## Calculated band gaps of crystals that contain lead

Listed are 6 crystals that contain lead together with their band gaps. The values were calculated in PySCF with PBE0. The calculations start from structures that had already been relaxed at the PBE level. The mean atomic mass in the table is not a result of the calculations but follows directly from the chemical formula.

```
crystal          structure  band gap (eV)  mean atomic mass (u)
TlPbI3    cubic perovskite            2.6                 158.5
Pb2TeSe               P3m1            2.1                 155.2
CsPbI3    cubic perovskite            2.7                 144.2
PbSe              P6_3/mmc            2.3                 143.1
Pb2SeS                R-3m            1.4                 131.4
GePb3Se4            P4/mmm            1.1                 126.3
```

The largest band gap in the table belongs to CsPbI3 (2.7 eV), the smallest to GePb3Se4 (1.1 eV). A tendency can be seen for the band gap to be larger in those crystals whose mean atomic mass is higher. TlPbI3 and CsPbI3 illustrate that the relation is not strict: TlPbI3 has the higher mean atomic mass of the two (158.5 u against 144.2 u), yet the smaller band gap (2.6 eV against 2.7 eV).